The table below lists the volume per atom and density of 9 crystals of space group P3m1 that contain tin, calculated with r2SCAN in VASP 6.6.1. No calculation is needed for the mean atomic mass, which is determined by the formula.

| crystal | mean atomic mass (u) | volume per atom (Å³) | density (g/cm³) |
|---|---|---|---|
| AuPd2Sn2 | 129 | 19.58 | 11.0 |
| Sn2C | 83 | 21.93 | 6.3 |
| SrGaSnH | 69 | 22.11 | 5.2 |
| Si2Sn | 58 | 24.71 | 3.9 |
| Ge5Sn | 80 | 24.92 | 5.4 |
| BeSnSb2 | 93 | 28.36 | 5.4 |
| Sn5C | 101 | 28.72 | 5.8 |
| SiSn2 | 89 | 29.88 | 4.9 |
| GeSn2 | 103 | 31.04 | 5.5 |

Crystals with a higher density mostly have a higher mean atomic mass as well. This does not hold for Sn2C and BeSnSb2. The density of Sn2C is higher (6.3 g/cm³ against 5.4 g/cm³), while its mean atomic mass is lower (83 u against 93 u). More room per atom explains the result: BeSnSb2 has 28.36 Å³ per atom and Sn2C only 21.93 Å³, so BeSnSb2 is the less dense crystal despite its heavier atoms. Of all entries, AuPd2Sn2 has the highest density (11.0 g/cm³) and Si2Sn the lowest (3.9 g/cm³).